Gap between filled and empty levels and maximum atomic spin moment of point defects in crystals that contain nitrogen

The table below lists the gap between filled and empty levels and maximum atomic spin moment of 11 point defects in crystals that contain nitrogen, calculated with r2SCAN+rVV10 in VASP 6.6.1. Geometries were taken from a previous relaxation with PBEsol.

| crystal | crystal structure | defect | gap between filled and empty levels (eV) | max. spin moment of an atom (μB) |
|---|---|---|---|---|
| ScAl7N8 | Cm | 14.3% Hg | 0.000 | 0.211 |
| ScGaIn2N4 | P3m1 | Cd-doped, cell of 32 atoms | 0.000 | 0.191 |
| Si3Ge3N8 | P-6 | Bi-doped, cell of 28 atoms | 0.104 | 0.217 |
| ScInN2 | R-3m | Pb-doped, −2% biaxial strain in the (0001) plane, cell of 28 atoms | 0.000 | 0.199 |
| Ge2SiN4 | P2_1/m | Ge vacancy (site 2 of 2), cell of 27 atoms | 0.160 | 0.677 |
| Ge3N4 | P31c | C-doped, cell of 28 atoms | 1.614 | 0.423 |
| SiGeN2O | Cm | Ge vacancy, cell of 29 atoms | 0.767 | 0.755 |
| Si3N4 | I-43d | C-doped, cell of 28 atoms | 1.644 | 0.383 |
| Si5GeN8 | I-4 | Si vacancy (site 2 of 2), cell of 27 atoms | 0.407 | 0.494 |
| Mg2SiGeN4 | P2_1 | Ga-doped, cell of 32 atoms | 0.000 | 0.175 |
| CrH12IN4Cl2 | C2/m | Br-doped, cell of 40 atoms | 2.831 | 2.942 |

Gap between filled and empty levels and maximum atomic spin moment follow each other loosely: the crystals with a larger gap between filled and empty levels are mostly those with a larger maximum atomic spin moment. A counterexample is given by C-doped Si3N4 and the Ge vacancy in Ge2SiN4. Although C-doped Si3N4 has the larger gap between filled and empty levels (1.644 eV against 0.160 eV), a smaller maximum atomic spin moment is obtained for it (0.383 μB against 0.677 μB). Of all entries, Br-doped CrH12IN4Cl2 has the largest maximum atomic spin moment, at 2.942 μB, while Ga-doped Mg2SiGeN4 has the smallest maximum atomic spin moment, at 0.175 μB.